**Basal-plane phonon-limited resistivity at 300 K, density, electron mean free path at 300 K and mean nearest-neighbour distance of crystals that contain carbon**

We used the unnamed code with PBEsol to calculate the basal-plane phonon-limited resistivity at 300 K, density, electron mean free path at 300 K and mean nearest-neighbour distance of 12 crystals that contain carbon, and the table summarizes what came out.

| crystal | basal-plane phonon-limited resistivity at 300 K (μΩ cm) | density (g/cm³) | electron mean free path at 300 K (nm) | mean nearest-neighbour distance (Å) |
|---|---|---|---|---|
| HfAlWC (P-6m2) | 51 | 11.55 | 2.5 | 2.334 |
| Ti2SnC (P6_3/mmc) | 11 | 6.46 | 10.6 | 2.325 |
| Zr3HfC4 (P4/mmm) | 17 | 8.24 | 22.0 | 2.316 |
| Zr2HfCN2 (I4/mmm) | 12 | 9.28 | 8.5 | 2.278 |
| TiAlMoC (P6_3mc) | 18 | 5.76 | 6.9 | 2.258 |
| ZrNb2C3 (P-3m1) | 23 | 7.51 | 5.1 | 2.248 |
| ZrTiC2 (R-3m) | 16 | 5.98 | 19.3 | 2.222 |
| Zr2Ta2CN (P3m1) | 61 | 10.75 | 3.1 | 2.204 |
| HfTi2C3 (P-3m1) | 15 | 8.03 | 20.3 | 2.190 |
| HfTi2CN2 (I4mm) | 15 | 8.42 | 5.9 | 2.102 |
| Ti4CN2 (I4/mmm) | 32 | 5.10 | 3.3 | 2.065 |
| VWC (I-4m2) | 33 | 11.75 | 2.9 | 2.003 |

Across the table, the electron mean free path at 300 K ranges from 2.5 nm for HfAlWC to 22.0 nm for Zr3HfC4. The basal-plane phonon-limited resistivity at 300 K tends to run against the electron mean free path at 300 K, being lower for most crystals whose electron mean free path at 300 K is longer. Zr3HfC4 and Zr2HfCN2 run against this tendency. Although the electron mean free path at 300 K of Zr3HfC4 is longer, 22.0 nm as against 8.5 nm, its basal-plane phonon-limited resistivity at 300 K (17 μΩ cm) is higher than that of Zr2HfCN2 (12 μΩ cm). Calculations of this kind leave open whether every crystal here can be made, and some of them exist only on paper.